### Calculated band gaps across crystals that contain oxygen

Here are 10 crystals that contain oxygen with their band gaps. None of these numbers were measured. They come from PBEsol calculations run in the unnamed plane-wave code. No calculation went into the mean atomic mass. The formula determines it.

```
crystal           mean atomic mass (u)  band gap (eV)
AlOOH (Pmn2_1)                   15.00           5.97
Ta2O5 (Pbam)                     63.13           2.17
GaO (P-6m2)                      42.86           1.27
CdIn2O4 (Fd-3m)                  58.01           0.98
SnO2 (P4_2/mnm)                  50.24           0.92
Zn2SnO4 (Imma)                   44.78           0.92
Sc2CoO4 (I-4)                    30.41           0.53
Zr2O (Pn-3m)                     66.15           0.00
CrO3 (ReO3 type)                 25.00           0.00
Ga2O (P-3m1)                     51.81           0.00
```

In this set, the band gap does not track the mean atomic mass. The two seem unrelated.